Distance to the site's neighbours and change in volume per atom in a set of point defects in crystals that contain nickel

This table gathers calculated distance to the site's neighbours and change in volume per atom for 13 point defects in crystals that contain nickel. The calculations were done in VASP 6.6.1 with PBE.

| crystal | crystal structure | defect | mean distance to neighbours (Å) | change in volume (%) |
|---|---|---|---|---|
| NiO | I4/mmm | 25% Fe, +2.4% biaxial strain in the (001) plane | 2.128 | 1.63 |
| CaNi2As2 | I4/mmm | P-doped, cell of 25 atoms | 2.279 | -1.35 |
| KNiF3 | cubic perovskite | Au-doped, cell of 30 atoms | 2.293 | 4.89 |
| HfNi2Si2 | I4/mmm | 25% Ga, −1.6% biaxial strain in the (001) plane | 2.342 | 1.85 |
| EuNi2As2 | I4/mmm | 25% Cu | 2.433 | 1.68 |
| AlNi | P4/mmm | 6.25% Fe, −1% biaxial strain in the (001) plane | 2.488 | -0.34 |
| Ni3Si | Cu3Au type | Ga-doped, cell of 32 atoms | 2.520 | 0.82 |
| Fe7Co4Ni3 | P4/mmm | 14.3% Mn | 2.594 | 1.31 |
| NiPtSi2 | Pmc2_1 | 25% Cu | 2.606 | 1.34 |
| MnFe2Ni7Pd2 | Pm | 14.3% Al | 2.609 | 2.09 |
| MnNi2Sb | Heusler | 25% Li | 2.677 | 2.83 |
| Al3NiCu | P3m1 | Ge-doped, cell of 30 atoms | 2.698 | 0.09 |
| ZrNi5 | F-43m | V-doped, cell of 24 atoms | 2.733 | -2.22 |

The change in volume per atom spans from -2.22 % for V-doped ZrNi5 to 4.89 % for Au-doped KNiF3. Knowing the distance to the site's neighbours of a crystal here tells us little about its change in volume per atom.